For 8 crystals of four elements, the volume per atom, band gap on the k-point mesh, formation energy and maximum atomic spin moment were calculated with PBE+U in VASP. The results follow. Zero stands for any gap under 0.1 eV.

| crystal | structure | volume per atom (Å³) | gap on the k-point mesh (eV) | formation energy (eV/atom) | max. spin moment of an atom (μB) |
|---|---|---|---|---|---|
| Mn3Fe4HgO12 | C2/m | 10.7 | 0.00 | -1.602 | 4.2 |
| V5Zn3Fe4O16 | P-4m2 | 11.3 | 0.31 | -2.064 | 4.2 |
| BaEuPbP2 | Cmc2_1 | 30.8 | 0.36 | -0.767 | 6.7 |
| EuAl2Ga2O7 | C2/c | 14.1 | 0.70 | -2.953 | 6.7 |
| RbV3O6F | R-3 | 12.1 | 1.35 | -2.469 | 1.1 |
| Li2CoOF3 | C2/m | 10.4 | 1.41 | -2.528 | 3.0 |
| Cr2CdB2O7 | Pmn2_1 | 10.3 | 1.55 | -2.288 | 3.0 |
| VMn3O4F3 | R3 | 21.1 | 2.17 | -2.447 | 4.6 |

A larger maximum atomic spin moment generally goes with a larger volume per atom. An exception is Mn3Fe4HgO12. With a larger maximum atomic spin moment than RbV3O6F (4.2 μB and 1.1 μB), it has the smaller volume per atom (10.7 Å³ and 12.1 Å³). Of all entries, BaEuPbP2 has the largest volume per atom, at 30.8 Å³. Cr2CdB2O7 has the smallest, at 10.3 Å³.